# Calculated distance to the site's neighbours and change in volume per atom of point defects in crystals that contain gallium

The table below lists the distance to the site's neighbours and change in volume per atom of 18 point defects in crystals that contain gallium, calculated with PBE in the unnamed plane-wave code.

```
crystal      crystal structure                                                               defect  mean distance to neighbours (Å)  change in volume (%)
Ga4In2Sb5P                  Pm                                           Ge-doped, cell of 24 atoms                             2.52                 -2.10
Ga2In2As3P                 R3m                                           Hg-doped, cell of 32 atoms                             2.61                 -0.31
Al2Ga5As6P                 R3m                                           Si-doped, cell of 42 atoms                             2.43                  0.40
AlGaAsN                   Pmm2                                                              12.5% C                             2.03                  0.44
AlGa2In2Sb5                R3m                                           Cd-doped, cell of 40 atoms                             2.81                  0.62
LiGaTe2                    R3m                                                             7.69% Hg                             2.88                  1.03
Ga5InN6                   P3m1                                            O-doped, cell of 36 atoms                             2.08                  1.13
InGaZnO4                   R3m                                           Cd-doped, cell of 49 atoms                             2.20                  1.27
GaCuTe2                  I-42d  Zn-doped, +1.6% biaxial strain in the (001) plane, cell of 32 atoms                             2.69                  1.28
AlGaCu2O4                P-3m1                                           Na-doped, cell of 32 atoms                             2.05                  1.52
Sc3AlGa2N6                  Cm                                            S-doped, cell of 36 atoms                             2.41                  1.80
GaInCu2Te4                 I-4                                           Pb-doped, cell of 32 atoms                             3.02                  2.54
GaAlN2                    R-3m                                                               25% Ge                             2.16                  2.56
Ga2SbAs                    R3m                                           Sn-doped, cell of 28 atoms                             2.77                  2.68
AlGaW2B2                  Amm2                                           Pb-doped, cell of 30 atoms                             2.58                  3.11
Sc3GaN4                   R-3m                                            S-doped, cell of 32 atoms                             2.40                  3.40
ScAlGa4N6                   Cm                                            S-doped, cell of 36 atoms                             2.35                  3.96
GaCuS2                      Cm                      25% Mg, −1% biaxial strain in the (10-10) plane                             2.44                  4.15
```

Within this set, the change in volume per atom does not follow the distance to the site's neighbours in any clear way.